The table below lists the maximum zone-centre phonon frequency without LO shift, formation energy, minimum optical phonon frequency and volume per atom of 10 crystals of two elements, all calculated with PET-OMat-S in UPET.

| crystal | max. phonon at Γ, no LO shift (cm⁻¹) | formation energy (eV/atom) | min. optical phonon at Γ (cm⁻¹) | volume per atom (Å³) |
|---|---|---|---|---|
| Ag3Ru (Cmmm) | 182.6 | 0.344 | -59.0 | 16.7 |
| ZrTa (P-3m1) | 164.4 | 0.236 | -72.9 | 20.7 |
| Cu3Ir (Fm-3m) | 212.7 | 0.179 | 141.6 | 12.7 |
| CoPd (P4/mmm) | 212.2 | 0.071 | 157.5 | 13.3 |
| SnPb3 (Fm-3m) | 60.3 | 0.039 | 52.2 | 31.2 |
| SiGe5 (P3m1) | 378.6 | 0.013 | 55.2 | 23.2 |
| W5Mo2 (Fmmm) | 235.5 | -0.005 | 58.7 | 16.1 |
| Al2Co (Fddd) | 400.2 | -0.421 | 85.4 | 14.0 |
| FeS2 (Pnnm) | 450.6 | -0.522 | 197.9 | 13.6 |
| Al3Pd2 (P-3m1) | 324.9 | -0.777 | 136.9 | 16.3 |

As a rough guide, the crystals whose minimum optical phonon frequency is higher are mostly the ones whose volume per atom is smaller. The tendency does not hold for SnPb3 and ZrTa. Although SnPb3 has a higher minimum optical phonon frequency (52.2 cm⁻¹ against -72.9 cm⁻¹), its volume per atom (31.2 Å³) is larger than that of ZrTa (20.7 Å³). The same kind of exception shows up for SiGe5 and Ag3Ru. Going by minimum optical phonon frequency, SiGe5 is ahead with 55.2 cm⁻¹ to -59.0 cm⁻¹, and still its volume per atom of 23.2 Å³ is larger than the 16.7 Å³ we get for Ag3Ru. FeS2 has the highest minimum optical phonon frequency in the table, at 197.9 cm⁻¹. The lowest minimum optical phonon frequency belongs to ZrTa, at -72.9 cm⁻¹.

One point about the table: the negative entries are imaginary frequencies, written with a minus sign. If any are present, the structure is not stable in its current form.